### Calculated minimum direct gaps for crystals that contain selenium

For 11 crystals that contain selenium, minimum direct gaps were calculated with SCAN using VASP 6.6.1. The results are tabulated below. The crystal structures were relaxed beforehand with PBE. Mean atomic masses are taken from the formulas, not from the calculations.

| crystal | structure | mean atomic mass (u) | minimum direct gap (eV) |
|---|---|---|---|
| MgSe | P6_3mc | 51.6 | 3.18 |
| ZnBeSe2 | I-42d | 58.1 | 2.94 |
| BeCd2Se2S | Imm2 | 70.6 | 1.49 |
| KNbCu2Se4 | Ama2 | 71.9 | 1.64 |
| Na2Bi2SeS3 | Imm2 | 79.9 | 0.90 |
| Cs4SnPbSe6 | Cm | 110.9 | 1.29 |
| BiSbSe3 | Pmc2_1 | 113.5 | 0.92 |
| Na2Bi2Te3Se | Imm2 | 115.7 | 0.44 |
| AgBiSe2 | R-3m | 118.7 | 1.01 |
| NbAu3Se3S | R3m | 119.1 | 0.93 |
| Pb4SeS3 | R-3m | 125.5 | 0.70 |

The minimum direct gap and the mean atomic mass largely run against each other: a larger minimum direct gap usually comes with a lower mean atomic mass. AgBiSe2 departs from this. Its minimum direct gap is larger than that of Na2Bi2SeS3 (1.01 eV against 0.90 eV), yet its mean atomic mass is higher (118.7 u against 79.9 u). The tendency also fails for NbAu3Se3S and Na2Bi2Te3Se. With minimum direct gap values of 0.93 eV and 0.44 eV, NbAu3Se3S has the larger minimum direct gap, yet its mean atomic mass, 119.1 u, is higher than that of Na2Bi2Te3Se, 115.7 u.